The table lists the electron affinity, mean nearest-neighbour distance and minimum direct gap of 10 films that contain cadmium, calculated with LDA in VASP.

\begin{tabular}{lrrrrr}
\hline
crystal & crystal structure & film & electron affinity (eV) & mean nearest-neighbour distance (Å) & minimum direct gap (eV) \\
\hline
MgZn2CdO4(11-20) & P3m1 & 8.2 Å & 4.79 & 1.93 & 1.3 \\
CdO(110) & zinc blende & 14.2 Å & 5.78 & 2.14 & 0.3 \\
Zn4CdSe5(100) & I-4m2 & 8.0 Å & 4.16 & 2.40 & 1.6 \\
CdHgTeS(11-20) & P3m1 & 4.3 Å & 3.94 & 2.50 & 1.8 \\
Cd2TeS(11-20) & P3m1 & 4.3 Å & 3.70 & 2.50 & 2.2 \\
CdHgTeSe(11-20) & P3m1 & 8.8 Å & 4.61 & 2.62 & 1.0 \\
HgCdTe2(11-20) & P3m1 & 4.5 Å & 3.62 & 2.71 & 1.9 \\
MgCdTe2(11-20) & P3m1 & 4.5 Å & 3.42 & 2.71 & 2.6 \\
CdTe(110) & zinc blende & 6.8 Å & 3.94 & 2.74 & 1.5 \\
BaCdTe2(110) & – & 10 Å, Cd at the surface & 5.50 & 3.04 & 0.4 \\
\hline
\end{tabular}

The largest minimum direct gap in the table belongs to MgCdTe2(11-20) (2.6 eV), the smallest to CdO(110) (0.3 eV). The minimum direct gap generally runs against the electron affinity: a larger electron affinity mostly comes with a smaller minimum direct gap. Compare MgZn2CdO4(11-20) and CdHgTeSe(11-20): the electron affinity is 4.79 eV for MgZn2CdO4(11-20) and 4.61 eV for CdHgTeSe(11-20), yet the minimum direct gap of MgZn2CdO4(11-20), 1.3 eV, is larger than that of CdHgTeSe(11-20), 1.0 eV.